### Calculated volume per atom, density of states near the Fermi level and density for a set of crystals that contain silver

VASP 6.6.1 calculations with SCAN give the volume per atom, density of states near the Fermi level and density of the 13 crystals that contain silver listed here. The mean atomic mass requires no calculation beyond the formula.

| crystal | structure | mean atomic mass (u) | volume per atom (Å³) | DOS within 0.2 eV of the Fermi level (states/eV per atom) | density (g/cm³) |
|---|---|---|---|---|---|
| AgIr | WC type | 150 | 15.155 | 0.993 | 16.440 |
| TiAlCoAg | P4mm | 60 | 14.015 | 0.821 | 7.158 |
| Ni2AgSn | Heusler | 86 | 14.127 | 0.528 | 10.108 |
| Cu3AgPt2 | P3m1 | 115 | 13.529 | 0.329 | 14.088 |
| Ag5Ge2 | R-3m | 98 | 18.000 | 0.310 | 9.023 |
| Al2Cu3Ag | P3m1 | 59 | 13.556 | 0.304 | 7.196 |
| InAgSn | half-Heusler | 114 | 25.672 | 0.276 | 7.361 |
| CuAg2 | I4/mmm | 93 | 15.158 | 0.273 | 10.198 |
| MgAg3 | Cu3Au type | 87 | 17.072 | 0.272 | 8.460 |
| Ag2Au3 | P4/mmm | 161 | 17.158 | 0.258 | 15.614 |
| AlAg | WC type | 67 | 16.188 | 0.237 | 6.916 |
| Ag3Sn | Fm-3m | 111 | 18.735 | 0.219 | 9.801 |
| ZnAgH2 | P4/mmm | 44 | 11.329 | 0.156 | 6.423 |

Where the mean atomic mass is higher, the density is usually higher too. An exception is InAgSn: its mean atomic mass is higher than that of Ni2AgSn (114 u against 86 u), yet its density is lower (7.361 g/cm³ against 10.108 g/cm³). Although its atoms are heavier, InAgSn is the less dense of the two. Its volume per atom is 25.672 Å³, against 14.127 Å³ for Ni2AgSn.